Crystals of space group Cm compared by formation energy and shear modulus

The table lists formation energy and shear modulus for 8 crystals of space group Cm, all calculated at the PBEsol level with VASP.

\begin{tabular}{lrr}
\hline
crystal & formation energy (eV/atom) & shear modulus (GPa) \\
\hline
Mg6Sb3As & -0.4153 & 14 \\
In2CdSnAsP3 & -0.1405 & 30 \\
MgZn2CdO4 & -1.6519 & 32 \\
Al2Ga3Sb4As & -0.1526 & 32 \\
Al2InAs2P & -0.3794 & 37 \\
GaAlAs2 & -0.3637 & 40 \\
Ga2InAsP2 & -0.3034 & 42 \\
Al2GaP2N & -0.6154 & 60 \\
\hline
\end{tabular}

At 60 GPa, the shear modulus of Al2GaP2N is the highest in the set, while Mg6Sb3As sits at the bottom with 14 GPa. No clear relation between shear modulus and formation energy shows up in this table. The 4 crystals that contain gallium have a mean shear modulus of 44 GPa. The others average 28 GPa.